Calculations with LDA, run in SIESTA 5.4.2, provide the density and mean nearest-neighbour distance of the 14 crystals that contain selenium below. Unlike the other columns, the mean atomic mass follows directly from the formula, not from the calculations.

| crystal | mean atomic mass (u) | density (g/cm³) | mean nearest-neighbour distance (Å) |
|---|---|---|---|
| Mg2SeS (Cm) | 39.9 | 2.756 | 2.470 |
| Mg4GeSnSe4O4 (Cm) | 47.7 | 3.958 | 2.070 |
| AlSe (I4/mmm) | 53.0 | 4.468 | 2.492 |
| Ga2SeS (P-6m2) | 62.6 | 4.670 | 2.390 |
| LiInSe2 (Pna2_1) | 69.9 | 4.622 | 2.509 |
| CuSe2 (Pnnm) | 73.8 | 6.602 | 2.438 |
| Cr2CuAgSe4 (Cm) | 73.9 | 6.476 | 2.432 |
| Ti3TaSe8 (P-3m1) | 79.7 | 6.587 | 2.537 |
| Ge3SnSe4 (Cm) | 81.6 | 5.848 | 2.717 |
| Zr2Hf2Se5S3 (P3m1) | 85.9 | 6.262 | 2.592 |
| GaAsTeSe2 (R3m) | 86.0 | 6.134 | 2.675 |
| Ni2PtSe6 (R-3) | 87.4 | 7.925 | 2.401 |
| W2Se3S (P-6m2) | 106.1 | 9.354 | 2.488 |
| ZnHg2Te2Se (Imm2) | 133.5 | 7.338 | 2.655 |

The density ranges from 2.756 g/cm³ for Mg2SeS to 9.354 g/cm³ for W2Se3S. The table shows a tendency for the mean atomic mass to be higher when the density is higher. CuSe2 runs against this trend. Its density is higher than that of GaAsTeSe2 (6.602 g/cm³ against 6.134 g/cm³), yet its mean atomic mass is lower (73.8 u against 86.0 u). More room per atom makes GaAsTeSe2 less dense than CuSe2: the volume per atom is 23.29 Å³ for GaAsTeSe2 and 18.57 Å³ for CuSe2, which more than offsets the heavier atoms of GaAsTeSe2. Whether all of these crystals can be made does not follow from such calculations. Some exist only on paper.